The table below lists electron affinity and band gap for 7 sheets that contain tin. These are calculated values, obtained with PBEsol+D3 using GPAW 26.7.0. The atomic positions and cell shapes were taken from a prior PBE+D3(BJ) relaxation.

```
crystal       form  electron affinity (eV)  band gap (eV)
GeSn2Se6  2 layers                     5.3           0.33
SnSeS     5 layers                     5.3           0.71
SnO       2 layers                     3.5           0.95
SnS2      2 layers                     5.2           1.46
SnPbI4    2 layers                     3.9           2.02
Mg2SnBr6  2 layers                     3.5           2.71
BaSnF4    2 layers                     2.3           3.35
```

Crystals with a larger electron affinity tend to have a smaller band gap, though this is a tendency rather than a strict rule. An example that does not fit is SnPbI4 against SnO: 3.9 eV against 3.5 eV in electron affinity, but 2.02 eV against 0.95 eV in band gap, so the band gap of SnPbI4 is larger.